**Table of outward shift of the neighbours and maximum shift of a host atom for point defects in crystals that contain indium**

I used VASP with r2SCAN to calculate the outward shift of the neighbours and maximum shift of a host atom for 14 point defects in crystals that contain indium. The table gives the values I obtained.

```
crystal       crystal structure                                                       defect  mean outward shift of neighbours (Å)  max. shift of a host atom (Å)
MgIn4CdSe8                F-43m         Se vacancy (next to 1 Cd and 3 In), cell of 27 atoms                                  0.69                           1.86
AlIn2As2P                  Imm2                                  P vacancy, cell of 29 atoms                                 -0.03                           0.49
In4Sb3P                    Pmm2                  In vacancy (next to 4 Sb), cell of 31 atoms                                 -0.47                           0.47
AlGaInSb2As                  Pm            Sb-on-Ga antisite (site 1 of 2), cell of 24 atoms                                  0.23                           0.38
In5As2P3                   Imm2                    P vacancy (site 2 of 2), cell of 29 atoms                                 -0.25                           0.35
Al3In3SbAs5                P3m1         Al vacancy (next to 1 As and 3 Sb), cell of 35 atoms                                 -0.34                           0.34
InAlN2                     P3m1                          In-on-Al antisite, cell of 36 atoms                                  0.21                           0.21
AlGaIn2As4                  R3m           In-on-As antisite (next to 4 In), cell of 32 atoms                                  0.11                           0.20
Y2Sc2InN5                   R3m                   Sc vacancy (site 1 of 2), cell of 29 atoms                                  0.18                           0.18
AlIn2As3                  I-4m2                                 Al vacancy, cell of 29 atoms                                 -0.15                           0.17
AlInP2                    P-4m2                   P vacancy (next to 4 Al), cell of 31 atoms                                 -0.12                           0.15
Al3In2Sb3As2                 Cm  Al-on-In antisite (next to 1 As and 3 Sb), cell of 30 atoms                                 -0.13                           0.13
Al2Ga3InP3N3               P31m                          Ga-on-Al antisite, cell of 36 atoms                                  0.06                           0.06
InAs                   wurtzite                          As-on-In antisite, cell of 36 atoms                                 -0.02                           0.04
```

As far as this table shows, the outward shift of the neighbours does not follow the maximum shift of a host atom in any obvious way. I found the largest outward shift of the neighbours for the Se vacancy in MgIn4CdSe8, at 0.69 Å, while the smallest belongs to the In vacancy in In4Sb3P, at -0.47 Å.